This table covers 11 films with (10-10) faces. The columns give surface energy and mean nearest-neighbour distance, calculated with PET-OMat-S in UPET.

```
crystal         crystal structure    film  surface energy (J/m²)  mean nearest-neighbour distance (Å)
HfTi2N3(10-10)              P-3m1   5.3 Å                  2.558                               1.9665
RuMoP(10-10)                P-62m  10.5 Å                  2.483                               2.3559
AlN(10-10)               wurtzite   8.0 Å                  2.139                               1.8310
Ni2Cu7(10-10)               P-31m  11.2 Å                  1.933                               2.4703
NiPd(10-10)                  R-3m   4.7 Å                  1.667                               2.4576
TaSiC2(10-10)              P6_3mc   5.6 Å                  1.442                               1.8958
Y2In(10-10)              P6_3/mmc   4.6 Å                  1.044                               3.1404
MgGaAu2(10-10)           P6_3/mmc   3.8 Å                  1.040                               2.7000
LaY(10-10)                   R-3m   4.2 Å                  0.893                               3.5036
Mg2Zn(10-10)                P-62m   4.6 Å                  0.706                               2.8106
InAs(10-10)              wurtzite   7.4 Å                  0.389                               2.6352
```

Sorted by surface energy, the crystals show a mostly falling mean nearest-neighbour distance. A crystal with a higher surface energy usually has a smaller mean nearest-neighbour distance. Y2In(10-10) and InAs(10-10) break the trend. The surface energy is higher for Y2In(10-10) (1.044 J/m²) than for InAs(10-10) (0.389 J/m²). The mean nearest-neighbour distance is larger for Y2In(10-10) (3.1404 Å) than for InAs(10-10) (2.6352 Å). HfTi2N3(10-10) has the highest surface energy in the table, 2.558 J/m². The lowest surface energy belongs to InAs(10-10), with 0.389 J/m².